The numbers in this table are calculated, not measured: electron affinity, ionisation energy and band gap for 11 sheets that contain selenium, from LAK runs in VASP. Structures come from an earlier relaxation with rev-vdW-DF2.

```
crystal           form  electron affinity (eV)  ionisation energy (eV)  band gap (eV)
B2SeC         2 layers                   3.130                    4.00          0.868
Ge4TeSe3      2 layers                   3.409                    4.20          0.790
Sn2SeS        2 layers                   3.197                    4.34          1.147
SnSe          3 layers                   3.239                    4.45          1.214
GeSe          3 layers                   3.460                    4.65          1.188
Ge2SeS        2 layers                   3.291                    4.71          1.415
WSe2      single layer                   3.390                    5.21          1.816
PdSeO3        2 layers                   3.991                    5.46          1.468
ZrSe2         4 layers                   5.173                    5.94          0.765
CdPSe3        2 layers                   4.015                    6.08          2.063
PtSn3Se8      2 layers                   4.811                    6.08          1.273
```

ZrSe2 comes out with the largest electron affinity, 5.173 eV. The smallest electron affinity belongs to B2SeC, at 3.130 eV. Roughly speaking, electron affinity follows ionisation energy: a higher ionisation energy mostly goes with a larger electron affinity. SnSe and Ge4TeSe3 don't fit this. The ionisation energy of SnSe is higher (4.45 eV vs. 4.20 eV), but its electron affinity of 3.239 eV is smaller than the 3.409 eV of Ge4TeSe3.